**Germanium vacancies in crystals that contain germanium compared by maximum atomic spin moment and gap between filled and empty levels**

For 6 germanium vacancies in crystals that contain germanium, the maximum atomic spin moment and gap between filled and empty levels were computed at the PBE level with CP2K. The table gives the results. All crystals entered the calculations in structures previously relaxed with PBEsol.

| crystal | crystal structure | defect | max. spin moment of an atom (μB) | gap between filled and empty levels (eV) |
|---|---|---|---|---|
| ZrHfGe2O8 | I-4 | Ge vacancy (site 2 of 2), cell of 23 atoms | 0.787 | 0.434 |
| Ge3N4 | I-43d | Ge vacancy, cell of 27 atoms | 0.776 | 0.198 |
| SiGe5N8 | Cc | Ge vacancy (site 5 of 5), cell of 27 atoms | 1.033 | 0.041 |
| Ge | P6_3/mmc | Ge vacancy, +1.5% biaxial strain in the (0001) plane, cell of 35 atoms | 0.000 | 0.000 |
| Ge2SiN4 | I-42d | Ge vacancy, cell of 27 atoms | 0.757 | 0.000 |
| MgGeO3 | R32 | Ge vacancy, cell of 39 atoms | 0.625 | 0.000 |

In most pairs of crystals, the one with the larger gap between filled and empty levels also has the larger maximum atomic spin moment. An exception appears between the Ge vacancy in ZrHfGe2O8 (gap between filled and empty levels 0.434 eV, maximum atomic spin moment 0.787 μB) and the Ge vacancy in SiGe5N8 (gap between filled and empty levels 0.041 eV, maximum atomic spin moment 1.033 μB). The gap between filled and empty levels is larger for the Ge vacancy in ZrHfGe2O8, but its maximum atomic spin moment is smaller. The maximum atomic spin moment is largest for the Ge vacancy in SiGe5N8 at 1.033 μB and smallest for the Ge vacancy in Ge at 0.000 μB. The mean maximum atomic spin moment is 0.855 μB for the 3 crystals that contain nitrogen and 0.471 μB for the remaining ones.